## Calculated shear modulus, formation energy and mean nearest-neighbour distance of crystals of space group C2/m that contain tin

The table below lists shear modulus, formation energy and mean nearest-neighbour distance for 18 crystals of space group C2/m that contain tin, all calculated at the SevenNet-l3i5 level with SevenNet.

<table>
<tr><th>crystal</th><th>shear modulus (GPa)</th><th>formation energy (eV/atom)</th><th>mean nearest-neighbour distance (Å)</th></tr>
<tr><td>Sr2RuSnO6</td><td>47.40</td><td>−1.955</td><td>2.13</td></tr>
<tr><td>CoNi2Sn2S2</td><td>25.35</td><td>−0.384</td><td>2.32</td></tr>
<tr><td>CaZn2SnO4</td><td>24.77</td><td>−1.527</td><td>2.19</td></tr>
<tr><td>MgZn2CdSn2O8</td><td>42.57</td><td>−1.548</td><td>2.05</td></tr>
<tr><td>NiCuPd2Sn4</td><td>15.98</td><td>−0.325</td><td>2.61</td></tr>
<tr><td>Sr2TaSnO6</td><td>51.09</td><td>−2.555</td><td>2.14</td></tr>
<tr><td>HfRuSn2O6</td><td>49.06</td><td>−1.685</td><td>2.12</td></tr>
<tr><td>Sr2NbSnO6</td><td>53.87</td><td>−2.458</td><td>2.16</td></tr>
<tr><td>NiCuAg2Sn4</td><td>16.11</td><td>−0.058</td><td>2.65</td></tr>
<tr><td>Ti3Sn2Sb2</td><td>20.53</td><td>−0.332</td><td>2.82</td></tr>
<tr><td>Lu2Sn2O7</td><td>36.19</td><td>−2.490</td><td>2.01</td></tr>
<tr><td>ZnSnO3</td><td>30.65</td><td>−1.506</td><td>2.01</td></tr>
<tr><td>Cu5AuSn6</td><td>17.74</td><td>−0.037</td><td>2.65</td></tr>
<tr><td>CoRu5Sn6</td><td>33.73</td><td>−0.111</td><td>2.67</td></tr>
<tr><td>Sr2HfSnN4</td><td>78.78</td><td>−0.853</td><td>2.35</td></tr>
<tr><td>Si6GeSnO16</td><td>160.35</td><td>−2.296</td><td>1.80</td></tr>
<tr><td>CoNiAu2Sn4</td><td>24.32</td><td>−0.186</td><td>2.64</td></tr>
<tr><td>MgZn2SnO4</td><td>29.29</td><td>−1.450</td><td>2.14</td></tr>
</table>

Ranked by formation energy, Cu5AuSn6 stands at the top with −0.037 eV/atom and Sr2TaSnO6 at the bottom with −2.555 eV/atom. Where the mean nearest-neighbour distance is larger, the formation energy is usually higher too. The trend does not hold for Sr2NbSnO6 and ZnSnO3. Although Sr2NbSnO6 has the larger mean nearest-neighbour distance (2.16 Å against 2.01 Å), its formation energy is lower: −2.458 eV/atom against −1.506 eV/atom. One more exception appears for Sr2TaSnO6 and MgZn2CdSn2O8. Even though Sr2TaSnO6 has the larger mean nearest-neighbour distance, 2.14 Å versus 2.05 Å for MgZn2CdSn2O8, the formation energy of Sr2TaSnO6 is lower, with −2.555 eV/atom versus −1.548 eV/atom.